Calculated formation energy, density and minimum direct gap of crystals that contain fluorine

The formation energy, density and minimum direct gap of 10 crystals that contain fluorine are given in the table below. None of these values is measured: each was calculated with r2SCAN+D3(BJ)-ATM in the unnamed code.

| crystal | structure | formation energy (eV/atom) | density (g/cm³) | minimum direct gap (eV) |
|---|---|---|---|---|
| ZnH10C10N2F4 | P2_1/c | -0.5629 | 1.944 | 3.0 |
| GaInF6 | R-3 | -2.8708 | 4.869 | 5.6 |
| K2NaAlF6 | Fm-3m | -3.5029 | 3.081 | 8.3 |
| RbSbF6 | R-3 | -2.8063 | 4.233 | 6.3 |
| KSrCO3F | P-6m2 | -2.6436 | 3.074 | 4.8 |
| SrF2 | fluorite | -4.2758 | 4.330 | 7.7 |
| Li2TiF6 | P4_2/mnm | -3.5213 | 3.114 | 5.1 |
| InOF | Fddd | -2.3289 | 6.605 | 2.2 |
| Cs2SnF6 | Fm-3m | -3.0212 | 4.387 | 6.8 |
| C5F4 | P2_1/c | -0.8564 | 2.072 | 3.3 |

Crystals whose formation energy is higher mostly turn out to have a smaller minimum direct gap. One exception concerns RbSbF6 and Li2TiF6. The formation energy is higher for RbSbF6 (-2.8063 eV/atom) than for Li2TiF6 (-3.5213 eV/atom), while the minimum direct gap of RbSbF6, at 6.3 eV, is larger than that of Li2TiF6, at 5.1 eV. Taking the 3 crystals that contain carbon on their own gives a mean formation energy of -1.3543 eV/atom, while the rest of the table averages -3.1896 eV/atom. K2NaAlF6 (formation energy -3.5029 eV/atom) and Li2TiF6 (formation energy -3.5213 eV/atom) are nearly identical in formation energy but not in minimum direct gap, which is 8.3 eV and 5.1 eV respectively.